Here you find 14 crystals that contain nitrogen, each with its volume per atom and density. These numbers come from LDA calculations run in VASP.

```
crystal     structure  volume per atom (Å³)  density (g/cm³)
Al3B3As2N4         Cm                  13.6             3.24
TiNbMoN3         Amm2                   9.8             7.86
Al2GaSbN2        P3m1                  15.0             5.04
YSc7N8           Cmmm                  11.3             4.73
RuWN2            P3m1                  11.0            11.80
LiZnN        P4_2/mmc                   9.4             5.11
AlBN2           P-4m2                   7.9             3.45
TaMo3N4         P-3m1                   9.9            11.03
HfTaNb2N4        Pmm2                  10.5            11.91
TaMoN          P4/nmm                  12.0            13.44
AlGa2In2N5        R3m                  10.2             7.59
Ti4ZnSnN2       P-6m2                  13.1             6.41
YScB2N4          P2/m                   9.6             4.58
Al3P3N8           P-6                  10.6             3.20
```

Of all crystals here, Al3P3N8 comes out with the lowest density, 3.20 g/cm³. At the other end is TaMoN, with 13.44 g/cm³. The volume per atom does not follow the density in any clear way in this set. The density follows from two numbers: the mean atomic mass in u and the volume per atom in Å³. Their ratio, times 1.6605, gives the density in g/cm³. Al3B3As2N4 and Al3P3N8 have nearly the same density (3.24 g/cm³ and 3.20 g/cm³), but clearly different values of the volume per atom: 13.6 Å³ and 10.6 Å³. If you take only the 3 crystals that contain tantalum, the mean density is 12.13 g/cm³, compared with 5.73 g/cm³ for the rest.

Not all of these crystals may be possible to make, and calculations of this kind can't tell us which. Some exist only on paper.